This screening covered 8 point defects in crystals that contain copper. Their distance to the site's neighbours and change in volume per atom were computed with r2SCAN in the unnamed plane-wave code and are collected in the table.

```
crystal      crystal structure                      defect  mean distance to neighbours (Å)  change in volume (%)
CuAuSn2                  P-6m2  Pb-doped, cell of 32 atoms                           2.9411                 0.729
ZnCuAgSnTe4                I-4  In-doped, cell of 32 atoms                           2.8102                −0.637
AlCu                      C2/m  Au-doped, cell of 30 atoms                           2.6591                 1.893
Al2Cu                   I4/mcm                    6.25% Ta                           2.6425                 2.185
Cu2S                      Cmcm  As-doped, cell of 24 atoms                           2.3181                 0.702
Cu2ZnSnS4                  I-4  Be-doped, cell of 32 atoms                           2.1450                −3.494
Cu3AsS4                  I-42m   P-doped, cell of 32 atoms                           2.1050                −1.280
CaCu2O3                   Pmmn                     16.7% H                           1.6343                −3.695
```

The distance to the site's neighbours ranges from 1.6343 Å for CaCu2O3 with 16.7% H to 2.9411 Å for Pb-doped CuAuSn2. There is a general trend for the distance to the site's neighbours and the change in volume per atom to rise together, although it does not hold for every crystal. The trend has exceptions. Pb-doped CuAuSn2 has a larger distance to the site's neighbours than Al2Cu with 6.25% Ta (2.9411 Å against 2.6425 Å), yet its change in volume per atom, 0.729 %, is smaller than that of Al2Cu with 6.25% Ta, 2.185 %.